The table lists the mean nearest-neighbour distance, band gap and density of 13 crystals that contain fluorine, which we calculate with LDA in CP2K. Unlike the other columns, the mean atomic mass follows directly from the formula.

| crystal | structure | mean nearest-neighbour distance (Å) | band gap (eV) | mean atomic mass (u) | density (g/cm³) |
|---|---|---|---|---|---|
| MnInF4 | P-43m | 1.95 | 0.0 | 41 | 3.92 |
| FeF3 | ReO3 type | 1.89 | 0.0 | 28 | 3.44 |
| BiOF | R-3m | 2.33 | 2.7 | 81 | 9.00 |
| CsCdF3 | cubic perovskite | 2.39 | 3.0 | 60 | 5.84 |
| SnF4 | I4/mmm | 1.93 | 3.2 | 39 | 5.30 |
| Cs2CdPbF6 | Fm-3m | 2.42 | 3.3 | 70 | 6.14 |
| Na4I3F | Pm-3m | 3.03 | 3.7 | 61 | 3.66 |
| InF3 | ReO3 type | 2.06 | 3.7 | 43 | 4.10 |
| KZnF3 | cubic perovskite | 2.16 | 3.7 | 32 | 4.22 |
| RbZnF3 | cubic perovskite | 2.19 | 3.7 | 42 | 5.21 |
| BiF3 | Fm-3m | 2.45 | 3.9 | 66 | 9.73 |
| BiF3 | P6_3/mmc | 2.34 | 5.1 | 66 | 8.77 |
| Al2GaF9 | P-3m1 | 1.79 | 6.2 | 25 | 3.42 |

Sorting the rows by mean nearest-neighbour distance shows that the mean atomic mass mostly grows along with it, so a larger mean nearest-neighbour distance tends to mean a higher mean atomic mass. The tendency does not hold for Na4I3F and BiOF. Although Na4I3F has the larger mean nearest-neighbour distance of the two, 3.03 Å against 2.33 Å, its mean atomic mass of 61 u is lower than the 81 u of BiOF. The tendency fails for KZnF3 and MnInF4 too. Here KZnF3 reaches the larger mean nearest-neighbour distance (2.16 Å against 1.95 Å), and yet the mean atomic mass of KZnF3 is lower than that of MnInF4, at 32 u compared with 41 u.